This table contains 16 point defects in crystals that contain sodium. Their maximum atomic spin moment, maximum gap near the Fermi level, outward shift of the neighbours and maximum shift of a host atom were not taken from experiment but calculated with r2SCAN in VASP 6.6.1.

```
crystal,crystal structure,defect,max. spin moment of an atom (μB),max. gap near the Fermi level (eV),mean outward shift of neighbours (Å),max. shift of a host atom (Å)
NaCrO2,R-3m,"Cr vacancy, cell of 27 atoms",2.557,1.815,0.216,0.243
Na2SiO3,Cmc2_1,"Si vacancy, cell of 35 atoms",0.867,2.612,-0.214,1.486
Na3TaS4,P-43m,"Ta vacancy, cell of 31 atoms",0.752,1.050,-0.471,0.471
Na2PdC2,P-3m1,"C vacancy, cell of 29 atoms",0.502,0.468,-0.769,0.840
K2NaAlF6,Fm-3m,"Al vacancy, cell of 39 atoms",0.457,5.943,0.009,0.424
NaLaW2O8,I-4,"W vacancy (site 1 of 2), cell of 23 atoms",0.432,1.295,-0.399,1.135
NaS,P6_3/mmc,"S-on-Na antisite (site 2 of 2), cell of 32 atoms",0.215,1.081,0.091,0.387
NaSi2N3,Cmc2_1,"N vacancy (5-fold site), cell of 35 atoms",0.184,1.729,0.037,0.127
Na3BN2,P2_1/c,"Na vacancy (4-fold site), cell of 23 atoms",0.151,2.255,0.148,0.358
Na3P,P6_3/mmc,"Na vacancy (9-fold site), cell of 23 atoms",0.136,0.906,-0.271,0.452
Na2MgC2O6,R-3,"Mg vacancy, cell of 43 atoms",0.134,5.255,0.225,0.240
Na2MoO4,spinel,"Na vacancy, cell of 27 atoms",0.113,4.656,0.089,0.121
Na3CaYSe4,P-43m,"Ca-on-Y antisite, cell of 36 atoms",0.083,3.082,0.150,0.150
KNaCl2,P4/mmm,"Na vacancy, cell of 31 atoms",0.062,5.730,0.305,0.347
KNa4Cl5,R-3m,"Cl vacancy (site 1 of 3), cell of 29 atoms",0.018,4.141,-0.005,0.020
NaCl,rock salt,"Cl vacancy, cell of 31 atoms",0.011,4.336,-0.007,0.007
```

The largest maximum atomic spin moment in the table is found for the Cr vacancy in NaCrO2 (2.557 μB), the smallest for the Cl vacancy in NaCl (0.011 μB). For most crystals in the table, a larger maximum shift of a host atom is accompanied by a larger maximum atomic spin moment. One deviation is found for the W vacancy in NaLaW2O8 and the Cr vacancy in NaCrO2. The maximum shift of a host atom is 1.135 Å for the W vacancy in NaLaW2O8 and 0.243 Å for the Cr vacancy in NaCrO2, while the maximum atomic spin moment is 0.432 μB and 2.557 μB, so the maximum atomic spin moment of the W vacancy in NaLaW2O8 is smaller despite its larger maximum shift of a host atom. When the table is divided into the 5 crystals that contain oxygen and the rest, mean values of the maximum atomic spin moment of 0.821 μB and 0.234 μB are found. Although the maximum shift of a host atom is almost equal for the Cr vacancy in NaCrO2 and the Mg vacancy in Na2MgC2O6, at 0.243 Å and 0.240 Å, the maximum atomic spin moment differs markedly: 2.557 μB for the Cr vacancy in NaCrO2 against 0.134 μB for the Mg vacancy in Na2MgC2O6.